**Density, mean nearest-neighbour distance and formation energy in crystals that contain arsenic**

For 12 crystals that contain arsenic I computed the density, mean nearest-neighbour distance and formation energy using LDA as implemented in CP2K. The values are collected below. The mean atomic mass is not a result of the calculations. It follows directly from the formula.

| crystal | structure | density (g/cm³) | mean nearest-neighbour distance (Å) | formation energy (eV/atom) | mean atomic mass (u) |
|---|---|---|---|---|---|
| Ag2BiAsO6 | R3 | 7.73 | 1.9740 | -0.7952 | 60 |
| Ga3InAs4 | P-43m | 5.51 | 2.4666 | -0.2831 | 78 |
| Ga3As2P | P3m1 | 5.06 | 2.3841 | -0.3525 | 65 |
| GaIn5As3N3 | Cm | 6.34 | 2.2284 | -0.0717 | 76 |
| Al3Ga5Sb3As5 | P3m1 | 4.98 | 2.4809 | -0.2624 | 73 |
| Al3Ga2In3As8 | Pm | 5.01 | 2.4703 | -0.3340 | 73 |
| Sc2AlGa4InAs8 | Pm | 4.76 | 2.4665 | -0.4019 | 69 |
| AlGa5In2As8 | Cm | 5.32 | 2.4505 | -0.3041 | 75 |
| Al6As3P2N | P3m1 | 3.31 | 2.2597 | -0.5475 | 39 |
| Ga2In4Sb3AsP2 | P1 | 5.55 | 2.5020 | -0.1684 | 92 |
| InBAsP | Ima2 | 5.23 | 2.1794 | 0.1239 | 58 |
| CrAsO4 | Cmcm | 4.97 | 1.7360 | -1.6493 | 32 |

The mean nearest-neighbour distance ranges from 1.7360 Å for CrAsO4 to 2.5020 Å for Ga2In4Sb3AsP2. I see the mean nearest-neighbour distance and the mean atomic mass rising together in most cases: a crystal with a larger mean nearest-neighbour distance usually has a higher mean atomic mass. An exception I find is Sc2AlGa4InAs8, whose mean nearest-neighbour distance (2.4665 Å) is larger than that of GaIn5As3N3 (2.2284 Å) while its mean atomic mass (69 u) is lower than that of GaIn5As3N3 (76 u).